Results for films that contain titanium: mean nearest-neighbour distance, surface energy, work function and density of states near the Fermi level

The values in the table come from PBEsol calculations in Quantum ESPRESSO 7.5 and give the mean nearest-neighbour distance, surface energy, work function and density of states near the Fermi level of 15 films that contain titanium.

```
crystal          crystal structure    film  mean nearest-neighbour distance (Å)  surface energy (J/m²)  work function (eV)  DOS within 0.2 eV of the Fermi level (states/eV per atom)
TiVO4(100)                 P-42_1m   4.6 Å                               1.7933                  0.824                5.19                                                      0.386
TiAl(110)                   P4/mmm  12.0 Å                               2.7678                  1.815                4.15                                                      0.896
TiCu2AgW(110)                 I4mm   7.7 Å                               2.5784                  1.980                4.27                                                      0.947
TiNiSi2(100)                  Pmmn   5.8 Å                               2.3302                  1.498                4.61                                                      0.543
TiGa(110)                   P4/mmm   9.8 Å                               2.7414                  1.642                4.08                                                      0.817
TiMoN(110)                  I4_1md   7.4 Å                               1.9732                  2.992                3.56                                                      0.826
TiB2(11-20)                 P6/mmm   7.5 Å                               1.9209                  4.405                4.67                                                      0.447
Ti4Al2CN(10-10)              P-3m1   5.2 Å                               2.1981                  2.623                4.26                                                      0.807
TiC(001)                 rock salt  10.7 Å                               2.1102                  1.908                4.68                                                      0.162
HfTi2CN2(010)                 Imm2   4.3 Å                               2.0895                  1.781                2.81                                                      0.464
TiSi(010)                     Pnma   5.4 Å                               2.4311                  2.176                4.16                                                      0.611
TiPdGe(10-10)                P-62m  18.9 Å                               2.5377                  1.835                4.42                                                      0.515
TiTa(010)                     Cmmm   9.2 Å                               2.7015                  2.285                4.73                                                      1.789
TiVSi3Ge(100)                   C2   4.1 Å                               2.4918                  1.787                4.42                                                      0.528
TiGe2(100)                    Fddd   6.3 Å                               2.5401                  1.827                4.07                                                      0.860
```

TiB2(11-20) has the highest surface energy in the table, 4.405 J/m², and TiVO4(100) has the lowest, 0.824 J/m². We find no clear connection between the density of states near the Fermi level and the surface energy of these crystals.